### Computed distance to the site's neighbours and change in volume per atom of point defects in crystals that contain copper

The table below lists the distance to the site's neighbours and change in volume per atom of 7 point defects in crystals that contain copper, calculated with PET-MAD-S 1.6 in UPET 0.3.1.

| crystal | crystal structure | defect | mean distance to neighbours (Å) | change in volume (%) |
|---|---|---|---|---|
| Cu3AuSn4 | P2/m | Al-doped, cell of 32 atoms | 2.646 | −1.20 |
| AlCu | R-3m | Sn-doped, cell of 32 atoms | 2.787 | 2.59 |
| CuHg3S4 | Pmm2 | 16.7% Ga | 2.320 | −2.55 |
| Sr2ZnCu2S2O2 | I4/mmm | 10% Cl | 3.018 | 3.78 |
| Cu2ZnSnS4 | I-4 | Au-doped, cell of 32 atoms | 2.442 | −0.88 |
| Cu3PSe4 | Pmn2_1 | I-doped, cell of 32 atoms | 2.706 | 2.67 |
| Ni3Cu3Sb2 | P-4m2 | Ge-doped, cell of 32 atoms | 2.585 | −1.80 |

- Of all the crystals here, Sr2ZnCu2S2O2 with 10% Cl has the largest distance to the site's neighbours (3.018 Å), while CuHg3S4 with 16.7% Ga has the smallest (2.320 Å).
- On the whole, the change in volume per atom tends to be larger where the distance to the site's neighbours is larger.
- This does not hold for Al-doped Cu3AuSn4 and Au-doped Cu2ZnSnS4. Although Al-doped Cu3AuSn4 has a larger distance to the site's neighbours, 2.646 Å against 2.442 Å, its change in volume per atom of −1.20 % is smaller than the −0.88 % of Au-doped Cu2ZnSnS4.